## Table of lattice parameter a and density for crystals with the zinc-blende structure

This table holds calculated values, not measured ones: the lattice parameter a and density of 12 crystals with the zinc-blende structure, obtained with PET-OMat-S+D3(BJ) in UPET 0.3.1. The mean atomic mass is not a result of the calculations. It follows from the formula.

| crystal | a (Å) | density (g/cm³) | mean atomic mass (u) |
|---|---|---|---|
| BN | 3.60 | 3.5 | 12.41 |
| SiC | 4.35 | 3.2 | 20.05 |
| AlN | 4.37 | 3.3 | 20.49 |
| BeS | 4.82 | 2.4 | 20.54 |
| NaCl | 6.14 | 1.7 | 29.22 |
| GaN | 4.52 | 6.0 | 41.87 |
| BAs | 4.77 | 5.2 | 42.87 |
| CuCl | 5.32 | 4.4 | 49.50 |
| InN | 5.01 | 6.8 | 64.41 |
| BSb | 5.22 | 6.2 | 66.28 |
| HfC | 5.00 | 10.1 | 95.25 |
| HgSe | 6.18 | 7.9 | 139.78 |

A larger lattice parameter a usually goes with a higher mean atomic mass here. NaCl and HfC go against this: with 6.14 Å against 5.00 Å, NaCl has the larger lattice parameter a, while its mean atomic mass (29.22 u) is lower than that of HfC (95.25 u). Comparing BeS with GaN gives another exception. With 4.82 Å against 4.52 Å, the lattice parameter a of BeS is larger, whereas its mean atomic mass is lower: 20.54 u against 41.87 u. The largest lattice parameter a in the table belongs to HgSe, at 6.18 Å, and the smallest to BN, at 3.60 Å.